# On the density and volume per atom of crystals of space group P4/mmm

The density and volume per atom of 9 crystals of space group P4/mmm were calculated with PBE by means of VASP 6.6.1. The values are reported in the table below. The column of mean atomic masses is derived from the formulae and does not depend on the calculations.

```
crystal,density (g/cm³),mean atomic mass (u),volume per atom (Å³)
K2Be2Pt,3.6,58,26.92
SiGe5,4.3,65,25.46
Ta4H3,9.2,104,18.68
Be2CdS3,3.4,38,18.45
HgPd,14.0,154,18.15
CrMoGe4,8.2,73,14.76
CaCdF4,4.5,38,13.91
ZrO5,3.5,29,13.59
LiAgC,5.4,42,12.98
```

Among the crystals listed, HgPd has the highest density, at 14.0 g/cm³, whereas the lowest density, 3.4 g/cm³, belongs to Be2CdS3. The density and the mean atomic mass are broadly related in the same sense, a higher density usually going with a higher mean atomic mass. The tendency does not hold for CaCdF4 and K2Be2Pt. Here CaCdF4 has the higher density (4.5 g/cm³, against 3.6 g/cm³ for K2Be2Pt), but its mean atomic mass, 38 u, is lower than the 58 u found for K2Be2Pt. Despite the heavier atoms of K2Be2Pt, its density is lower than that of CaCdF4. This follows wholly from the larger volume per atom of K2Be2Pt, which is 26.92 Å³, compared with 13.91 Å³ for CaCdF4.